The table lists the electron affinity and band gap of 9 films with (001) faces. All values were calculated with PBE0@PBE in GPAW. The geometries come from an earlier relaxation with PBEsol.

| crystal | crystal structure | film | electron affinity (eV) | band gap (eV) |
|---|---|---|---|---|
| Al3In2N5(001) | – | 10 Å, In at the surface | 1.2 | 1.9 |
| BaSeS3(001) | P2_1/m | 20.4 Å | 3.3 | 2.6 |
| Mg3Zn2O5(001) | Immm | 15.0 Å | 2.3 | 3.8 |
| SiO2(001) | P4_32_12 | 4.6 Å | 3.9 | 4.4 |
| WPbO4(001) | I4_1/a | 14.9 Å | 3.2 | 5.1 |
| LiAlO2(001) | P4_12_12 | 11.0 Å | 1.7 | 6.3 |
| RbSO2F(001) | P2_1/m | 13.6 Å | 1.3 | 6.5 |
| TaAlO4(001) | C2/m | 12.3 Å | 2.0 | 6.5 |
| ZrO2(001) | P2_1/c | 5.2 Å | 2.1 | 6.6 |

The largest band gap belongs to ZrO2(001), at 6.6 eV. The smallest band gap belongs to Al3In2N5(001), at 1.9 eV. The electron affinity does not predict the band gap here. No clear tendency is visible.